This table gives calculated mean nearest-neighbour distance and density for 7 crystals that contain yttrium. The calculations used PBE and were run in GPAW. No calculation was needed for the mean atomic mass. It is fixed by each formula.

| crystal | mean atomic mass (u) | mean nearest-neighbour distance (Å) | density (g/cm³) |
|---|---|---|---|
| YMgAuPb (F-43m) | 129.35 | 3.130 | 9.1 |
| YPd3Ge (P4mm) | 96.16 | 2.536 | 8.6 |
| YTaO4 (C2/c) | 55.64 | 1.977 | 7.4 |
| YFe2 (cubic Laves) | 66.87 | 2.720 | 6.9 |
| YTaSe4 (C2/c) | 97.62 | 2.585 | 6.4 |
| YAuTe2 (R3m) | 135.27 | 2.850 | 6.1 |
| Y2ZnP2Br2 (R3m) | 66.42 | 2.574 | 3.9 |

The mean nearest-neighbour distance mostly goes up with the mean atomic mass. YPd3Ge and YFe2 run the other way. The mean atomic mass of YPd3Ge, at 96.16 u, is higher than the 66.87 u of YFe2, yet the mean nearest-neighbour distance of YPd3Ge is smaller, at 2.536 Å against 2.720 Å. The range of mean nearest-neighbour distance runs from 1.977 Å for YTaO4 up to 3.130 Å for YMgAuPb. Densities from PBE usually come out slightly low, because its volumes are slightly larger than measured ones.